Calculated density and mean nearest-neighbour distance for crystals of space group P4/mmm

The table below lists density and mean nearest-neighbour distance for 12 crystals of space group P4/mmm, calculated with r2SCAN-L in VASP 6.6.1. Mean atomic mass comes directly from the chemical formula, not from the calculations.

```
crystal,density (g/cm³),mean atomic mass (u),mean nearest-neighbour distance (Å)
ZrTiN2,6.325,42,2.2175
Al3Cu2Rh,6.545,52,2.5745
ZrNbN2,7.700,53,2.2520
Al2TeS,4.153,53,2.7590
AlNi2Ge,7.456,54,2.5082
Ti2NiW,9.465,85,2.6733
HfVCo2,10.261,87,2.6333
Pd4SiGe,8.964,88,2.4884
Ti2InW,9.339,99,2.7872
In2Ag,7.912,113,2.9331
FeNiPt2,15.265,126,2.6636
In2Ir,11.218,141,2.8145
```

The table shows a tendency for mean atomic mass to be higher where mean nearest-neighbour distance is larger. The tendency does not hold for Al2TeS and Pd4SiGe. With mean nearest-neighbour distance values of 2.7590 Å and 2.4884 Å, the mean atomic mass of Al2TeS is lower: 53 u against 88 u.